### Crystals that contain tantalum: mean nearest-neighbour distance and density

We calculated the mean nearest-neighbour distance and density of 16 crystals that contain tantalum with PW91, using SIESTA 5.4.2, and collected the results in the table below. The mean atomic mass is not a calculated result. It follows directly from the formula.

| crystal | structure | mean atomic mass (u) | mean nearest-neighbour distance (Å) | density (g/cm³) |
|---|---|---|---|---|
| ZrTaC2 | R-3m | 74.05 | 2.275 | 10.166 |
| Ta2SiGe | Pmm2 | 115.65 | 2.696 | 11.481 |
| TaAgO3 | Cmcm | 67.36 | 1.987 | 6.333 |
| TaNbO5 | I4mm | 50.55 | 1.914 | 4.397 |
| TaAu | CsCl type | 188.96 | 2.857 | 17.473 |
| Ta3Au | Fm-3m | 184.95 | 2.858 | 17.095 |
| TaVN2 | P-6 | 64.98 | 2.048 | 10.300 |
| TaSnS4 | Cmmm | 71.32 | 2.477 | 5.131 |
| Cs4TaBiH12 | P-3m1 | 51.87 | 2.251 | 4.287 |
| Ta3Si | Pm-3n | 142.73 | 2.641 | 14.038 |
| Ta3WO8 | Pmmm | 71.22 | 2.018 | 10.039 |
| HfTaNb2MoC5 | Imm2 | 70.13 | 2.229 | 10.233 |
| HfTa2C3 | Immm | 96.07 | 2.254 | 13.702 |
| Ba2ScTaO6 | Pmm2 | 59.66 | 2.170 | 6.919 |
| Ta2I | C2/m | 162.93 | 2.757 | 12.378 |
| TaCuO3 | R-3c | 58.50 | 2.015 | 8.612 |

Crystals with a larger mean nearest-neighbour distance tend to have a higher mean atomic mass as well, though not in every case. For Cs4TaBiH12 against TaAgO3 it works the other way: the larger mean nearest-neighbour distance belongs to Cs4TaBiH12 (2.251 Å against 1.987 Å), but the mean atomic mass of Cs4TaBiH12 is lower (51.87 u against 67.36 u). The same happens with TaSnS4 and HfTa2C3. The mean nearest-neighbour distance of TaSnS4, at 2.477 Å, is larger than the 2.254 Å of HfTa2C3, but the mean atomic mass of TaSnS4 is lower, at 71.32 u against 96.07 u.